## Data: density of states near the Fermi level and maximum atomic spin moment of films with (0001) faces

The following 9 films with (0001) faces are listed with their density of states near the Fermi level and maximum atomic spin moment, as calculated in VASP 6.6.1 with LDA. Geometry relaxation was done separately, with PBE.

| crystal | crystal structure | film | DOS within 0.2 eV of the Fermi level (states/eV per atom) | max. spin moment of an atom (μB) |
|---|---|---|---|---|
| MnFe3Co(0001) | – | 8 Å, Mn at the surface | 1.395 | 3.6 |
| Mg2MnAu(0001) | – | 8 Å, Mn at the surface | 0.528 | 3.9 |
| Fe3CoPd(0001) | – | 8 Å, Pd at the surface | 1.133 | 2.8 |
| Zr2Ti9Sn(0001) | – | 7 Å, Zr at the surface | 2.075 | 0.0 |
| Ti9SnPb2(0001) | – | 7 Å, Pb at the surface | 1.829 | 0.3 |
| Fe3Co2(0001) | – | 8 Å, Co at the surface | 1.025 | 2.5 |
| VSi2(0001) | P6_422 | 6.4 Å | 1.084 | 0.4 |
| Ti9In2Sn(0001) | – | 7 Å, In at the surface | 1.615 | 0.6 |
| Fe3CoNi(0001) | – | 8 Å, Ni at the surface | 0.989 | 2.7 |

The density of states near the Fermi level of Zr2Ti9Sn(0001), 2.075 states/eV per atom, is the highest in the table. That of Mg2MnAu(0001), 0.528 states/eV per atom, is the lowest. Crystals with a larger maximum atomic spin moment mostly have a lower density of states near the Fermi level. One exception: MnFe3Co(0001), with maximum atomic spin moment 3.6 μB, has a density of states near the Fermi level of 1.395 states/eV per atom, while Fe3Co2(0001), with maximum atomic spin moment 2.5 μB, has 1.025 states/eV per atom. So MnFe3Co(0001) has the larger maximum atomic spin moment but its density of states near the Fermi level is higher. The mean density of states near the Fermi level is 1.840 states/eV per atom among the 3 crystals that contain titanium and 1.026 states/eV per atom among the others.